This table lists 13 point defects in crystals that contain oxygen together with their maximum shift of a host atom, defect formation energy and outward shift of the neighbours, each computed with PET-OMAD-S as implemented in UPET 0.3.1.

| crystal | crystal structure | defect | max. shift of a host atom (Å) | defect formation energy (eV) | mean outward shift of neighbours (Å) |
|---|---|---|---|---|---|
| SrCaIr3O8 | R3m | Ca-on-Ir antisite, cell of 26 atoms | 0.28 | -4.50 | 0.24 |
| LiTi2O4 | spinel | Ti vacancy, cell of 27 atoms | 0.26 | 3.08 | 0.19 |
| TiWO4 | P-42_1m | W vacancy, cell of 23 atoms | 0.33 | 1.27 | 0.15 |
| Mg2GeSnO6 | R3 | Sn-on-Ge antisite, cell of 40 atoms | 0.16 | 0.46 | 0.12 |
| MgCdSn2O6 | R3 | Cd-on-Mg antisite, cell of 40 atoms | 0.17 | 3.61 | 0.11 |
| W3MoO12 | P4mm | W vacancy (site 2 of 3), cell of 31 atoms | 0.24 | 19.20 | 0.09 |
| Ca2CuBr2O2 | – | Br vacancy, sheet, cell of 27 atoms | 0.14 | 2.39 | 0.08 |
| Sr2TaAlO6 | Fm-3m | Sr vacancy, cell of 39 atoms | 0.07 | 8.13 | 0.07 |
| CsOs2O6 | Fd-3m | Cs vacancy, cell of 35 atoms | 0.16 | 3.32 | 0.07 |
| AlAuSb4O12 | P2/m | Al-on-Sb antisite (site 1 of 2), cell of 36 atoms | 0.48 | -3.98 | -0.04 |
| AlGaIn2O6 | P-6m2 | Ga-on-In antisite, cell of 30 atoms | 0.13 | -0.43 | -0.13 |
| ZrTi2Pb3O9 | Cm | Zr-on-Pb antisite (5-fold site), cell of 30 atoms | 0.64 | -2.46 | -0.16 |
| MgZnCd2O4 | Pm | Zn-on-Cd antisite (site 2 of 2), cell of 32 atoms | 0.22 | -0.83 | -0.18 |

For the crystals listed, knowledge of the outward shift of the neighbours gives little indication of the defect formation energy.

All defects are treated as neutral, and their energies refer to atoms exchanged with the pure elements.